Below are 8 crystals of space group Imm2. The columns give their band gap, effective electron mass and effective hole mass. These values come from SCAN calculations in VASP. Before these calculations, the structures had been relaxed with r2SCAN. The mean atomic mass is not a calculated result. It follows from the formula.

```
crystal,band gap (eV),electron mass (mₑ),hole mass (mₑ),mean atomic mass (u)
LaSc3O6,4.1,2.12,1.13,36.98
Al5GaIn2As8,1.0,0.12,0.19,64.60
Mg2SiH2O5,5.0,0.47,6.64,15.87
AlIn2As2P,0.9,0.07,0.16,72.91
LaSc3S6,1.4,0.71,0.63,46.61
MgZnHgTe3,0.8,0.08,0.20,112.18
NaLi2Lu3Rh3Sb3,0.3,0.22,0.22,102.98
LaSc3Se6,1.0,0.67,0.52,74.76
```

The effective electron mass ranges from 0.07 mₑ to 2.12 mₑ. The low end is AlIn2As2P. The high end is LaSc3O6. The effective electron mass mostly grows with the effective hole mass. A few crystals may break this pattern. Compare Mg2SiH2O5 with LaSc3S6. The effective hole mass is larger for Mg2SiH2O5, at 6.64 mₑ against 0.63 mₑ. The effective electron mass of Mg2SiH2O5, 0.47 mₑ, is nevertheless smaller than that of LaSc3S6, 0.71 mₑ. The series LaSc3O6 2.12 mₑ, LaSc3S6 0.71 mₑ, LaSc3Se6 0.67 mₑ replaces one element by the next in its group. Each step lowers the effective electron mass.